## Computed mean nearest-neighbour distance, density and Fermi velocity of crystals that contain silver

The calculations covered 14 crystals that contain silver. They were done in VASP with SCAN. The table records the mean nearest-neighbour distance, density and Fermi velocity for each.

| crystal | structure | mean nearest-neighbour distance (Å) | density (g/cm³) | mean Fermi velocity (×10⁵ m/s) |
|---|---|---|---|---|
| Sc2AlAg | F-43m | 2.927 | 4.83 | 1.630 |
| TaAg | P4/nmm | 2.770 | 13.78 | 4.626 |
| InAgPCl | P-6m2 | 2.655 | 4.74 | 5.562 |
| CoAg | WC type | 2.680 | 9.75 | 5.888 |
| SrAgO2 | P4/mmm | 2.243 | 6.40 | 8.544 |
| MgAgAuSn | F-43m | 2.897 | 9.93 | 9.168 |
| InAg | P3m1 | 2.883 | 8.90 | 9.868 |
| Ag3As | Cu3Au type | 2.897 | 9.63 | 9.893 |
| AlAg | WC type | 2.745 | 6.92 | 9.948 |
| InAgSn | half-Heusler | 2.924 | 7.36 | 10.285 |
| CuAg2 | I4/mmm | 2.688 | 10.20 | 10.975 |
| Li2InAg | F-43m | 2.809 | 5.75 | 11.029 |
| InCuAg2 | P3m1 | 2.747 | 9.56 | 11.186 |
| Ag2AuSn | Heusler | 2.901 | 11.74 | 11.935 |

Fermi velocity and density showed no clear relation in this table. The Fermi velocity ranged from 1.630 ×10⁵ m/s for Sc2AlAg to 11.935 ×10⁵ m/s for Ag2AuSn. Compare CuAg2 with Li2InAg. Their Fermi velocity values were close, 10.975 ×10⁵ m/s and 11.029 ×10⁵ m/s. Their density values, 10.20 g/cm³ and 5.75 g/cm³, were clearly apart.